The table covers 10 point defects in crystals that contain gallium. Its columns give the distance to the site's neighbours, change in volume per atom and maximum gap near the Fermi level. Every value comes from a calculation with r2SCAN in the unnamed code.

```
crystal      crystal structure                                              defect  mean distance to neighbours (Å)  change in volume (%)  max. gap near the Fermi level (eV)
GaN                zinc blende                                             3.7% Cr                           1.9543                 0.199                                1.44
Zn2GaNO2                Cmc2_1                          Pb-doped, cell of 36 atoms                           2.2171                 3.238                                0.61
Al5Ga3AsP7                 R3m                          Zn-doped, cell of 48 atoms                           2.3719                −0.089                                1.54
GaAgO2                  Pna2_1                          Se-doped, cell of 32 atoms                           2.3730                 3.660                                0.23
Sc2GaIn2N5                 R3m                           S-doped, cell of 40 atoms                           2.4504                 2.806                                1.27
RbGaSbH                   P3m1                          Si-doped, cell of 36 atoms                           2.4679                −1.313                                1.15
Ga2AsP                      Cm  25% Se, −0.75% biaxial strain in the (11-20) plane                           2.5301                 1.468                                0.93
AlGa2In2As5                R3m                          Cd-doped, cell of 40 atoms                           2.6145                 0.845                                0.51
Ga3As2P                   P3m1  5.56% Bi, +0.5% biaxial strain in the (0001) plane                           2.6393                 0.570                                0.93
GaIn3P4                   Amm2                                            6.25% Se                           2.6865                 1.799                                0.83
```

The change in volume per atom is largest for Se-doped GaAgO2 and smallest for Si-doped RbGaSbH. The values are 3.660 % and −1.313 %. The change in volume per atom tends to fall as the maximum gap near the Fermi level rises. It is mostly smaller where the maximum gap near the Fermi level is larger. S-doped Sc2GaIn2N5 and Cd-doped AlGa2In2As5 break the tendency. With 1.27 eV, the maximum gap near the Fermi level of S-doped Sc2GaIn2N5 is larger than the 0.51 eV of Cd-doped AlGa2In2As5. Its change in volume per atom, 2.806 %, is larger than the 0.845 % of Cd-doped AlGa2In2As5.